# Calculated Fermi velocity, product of resistivity and mean free path and formation energy for a set of crystals with the half-Heusler structure

Listed below are 11 crystals with the half-Heusler structure together with their Fermi velocity, product of resistivity and mean free path and formation energy. These quantities were computed with PBEsol, and the calculations were run in the unnamed code.

| crystal | mean Fermi velocity (×10⁵ m/s) | resistivity × mean free path (×10⁻¹⁶ Ω m²) | formation energy (eV/atom) |
|---|---|---|---|
| ZnNiSb | 8.575 | 9.8 | -0.24 |
| InCuAg | 11.786 | 7.8 | 0.11 |
| LiInSn | 11.308 | 9.1 | -0.15 |
| InAuPd | 9.646 | 8.8 | -0.11 |
| PdRuGe | 4.704 | 7.4 | -0.14 |
| PtSiGe | 8.664 | 8.7 | -0.06 |
| InNiSb | 7.487 | 13.8 | -0.18 |
| PdPtSi | 6.402 | 9.5 | -0.72 |
| MgNiSb | 6.831 | 10.3 | -0.42 |
| CuAgSn | 11.739 | 8.5 | 0.04 |
| NiSnSb | 6.632 | 9.2 | -0.14 |

As a rule, though with some deviations, the crystals whose product of resistivity and mean free path is larger are those whose formation energy is lower. A counterexample is provided by InNiSb and PdPtSi. With a product of resistivity and mean free path of 13.8 ×10⁻¹⁶ Ω m², InNiSb exceeds the 9.5 ×10⁻¹⁶ Ω m² of PdPtSi in this respect, yet its formation energy is higher: -0.18 eV/atom, as opposed to -0.72 eV/atom for PdPtSi. Among the crystals in the table, 4 contain nickel. Their mean product of resistivity and mean free path is 10.8 ×10⁻¹⁶ Ω m², compared with 8.5 ×10⁻¹⁶ Ω m² for the remainder. Among the crystals in the table, InNiSb has the largest product of resistivity and mean free path, at 13.8 ×10⁻¹⁶ Ω m², and PdRuGe has the smallest product of resistivity and mean free path, at 7.4 ×10⁻¹⁶ Ω m².